This table collects PET-OMat-S results for the maximum shift of a host atom, defect formation energy and outward shift of the neighbours of 9 point defects in crystals that contain copper. I performed the calculations with UPET.

| crystal | crystal structure | defect | max. shift of a host atom (Å) | defect formation energy (eV) | mean outward shift of neighbours (Å) |
|---|---|---|---|---|---|
| GaCuO2 | P6_3/mmc | Cu-on-Ga antisite, cell of 32 atoms | 0.04 | 3.13 | 0.0 |
| LuCu5 | I-4m2 | Lu-on-Cu antisite (6-fold site), −2% biaxial strain in the (001) plane, cell of 24 atoms | 0.20 | 2.61 | 0.1 |
| Hf2Al3Cu | R-3m | Al vacancy, cell of 23 atoms | 0.10 | 2.50 | −0.1 |
| MgCu4Sn | F-43m | Sn vacancy, cell of 23 atoms | 0.28 | 1.79 | 0.0 |
| CoNiCu | P3m1 | Ni vacancy, cell of 26 atoms | 0.04 | 1.62 | 0.0 |
| Cu4BN2Cl | P4/mmm | B vacancy, cell of 31 atoms | 0.73 | 1.56 | 0.7 |
| CuGeAsSe | R3m | Cu-on-As antisite, cell of 28 atoms | 0.30 | 1.02 | 0.0 |
| Al4Cu9 | P-43m | Cu vacancy (site 4 of 6), cell of 51 atoms | 0.28 | 0.36 | −0.1 |
| ZrTlCuN2 | P-4m2 | Cu vacancy, cell of 39 atoms | 0.34 | −0.13 | 0.1 |

Crystals with a larger maximum shift of a host atom tend to have a lower defect formation energy. An exception: the Lu-on-Cu antisite in LuCu5 has a larger maximum shift of a host atom than the Ni vacancy in CoNiCu (0.20 Å against 0.04 Å), yet its defect formation energy of 2.61 eV is higher than the 1.62 eV of the Ni vacancy in CoNiCu.